Here we collect calculated values of the transverse speed of sound, Poisson's ratio and Young's modulus for 17 crystals of space group Pnnm. Every value comes from PET-OMAD-S calculations run in UPET 0.3.1.

<table>
<tr><th>crystal</th><th>transverse speed of sound (km/s)</th><th>Poisson's ratio</th><th>Young's modulus (GPa)</th></tr>
<tr><td>CaI2</td><td>1.3</td><td>0.320</td><td>19.0</td></tr>
<tr><td>InSe</td><td>1.7</td><td>0.256</td><td>44.0</td></tr>
<tr><td>CaBr2</td><td>1.7</td><td>0.288</td><td>25.9</td></tr>
<tr><td>SrCl2</td><td>1.9</td><td>0.355</td><td>25.6</td></tr>
<tr><td>InS</td><td>2.0</td><td>0.238</td><td>50.1</td></tr>
<tr><td>LiAgS2</td><td>2.0</td><td>0.322</td><td>43.0</td></tr>
<tr><td>FeTe2</td><td>2.8</td><td>0.235</td><td>163.5</td></tr>
<tr><td>MgCl2</td><td>2.9</td><td>0.242</td><td>50.3</td></tr>
<tr><td>W2C</td><td>2.9</td><td>0.313</td><td>368.8</td></tr>
<tr><td>CaF2</td><td>3.0</td><td>0.340</td><td>64.7</td></tr>
<tr><td>OsAs2</td><td>3.1</td><td>0.227</td><td>262.7</td></tr>
<tr><td>RuSe2</td><td>3.1</td><td>0.258</td><td>194.6</td></tr>
<tr><td>RuAs2</td><td>3.5</td><td>0.226</td><td>245.1</td></tr>
<tr><td>FeAs2</td><td>3.5</td><td>0.233</td><td>228.3</td></tr>
<tr><td>FeSe2</td><td>3.5</td><td>0.211</td><td>219.4</td></tr>
<tr><td>OsS2</td><td>3.6</td><td>0.220</td><td>284.7</td></tr>
<tr><td>RuP2</td><td>4.3</td><td>0.237</td><td>286.2</td></tr>
</table>

- The Poisson's ratio ranges from 0.211 for FeSe2 up to 0.355 for SrCl2.
- There is a tendency, rather than a strict rule, for a higher transverse speed of sound to accompany a lower Poisson's ratio.
- One case running against this is CaF2, whose transverse speed of sound (3.0 km/s) exceeds that of InSe (1.7 km/s) while its Poisson's ratio (0.340) is higher than that of InSe (0.256).
- The mean Poisson's ratio is 0.316 among the 3 crystals that contain calcium and 0.255 among those that do not.